**Table of minimum direct gap and lattice parameter a for crystals of space group P3m1 that contain nitrogen**

The table lists the minimum direct gap and lattice parameter a of 9 crystals of space group P3m1 that contain nitrogen, calculated with LDA in the unnamed plane-wave code. Mean atomic mass is derived from the formula, not from the calculations.

```
crystal	minimum direct gap (eV)	mean atomic mass (u)	a (Å)
In3BN4	0.3	51.41	3.2953
GaInN2	0.4	53.14	3.3202
InBN2	0.4	38.41	3.0078
Ga2InN3	0.4	49.38	3.2601
ScIn3N4	0.7	55.68	3.5006
ScGa2N3	2.4	37.74	3.2403
GaAlN2	3.1	31.18	3.1192
ScAlN2	3.3	24.99	3.3053
AlBN2	5.4	16.45	2.8269
```

Sorting by mean atomic mass shows a tendency: a higher mean atomic mass is usually paired with a smaller minimum direct gap. Compare ScIn3N4 and In3BN4. The mean atomic mass is 55.68 u for ScIn3N4 and 51.41 u for In3BN4, and the minimum direct gap is 0.7 eV for ScIn3N4 and 0.3 eV for In3BN4. The crystal with the higher mean atomic mass thus has the larger minimum direct gap, against the tendency.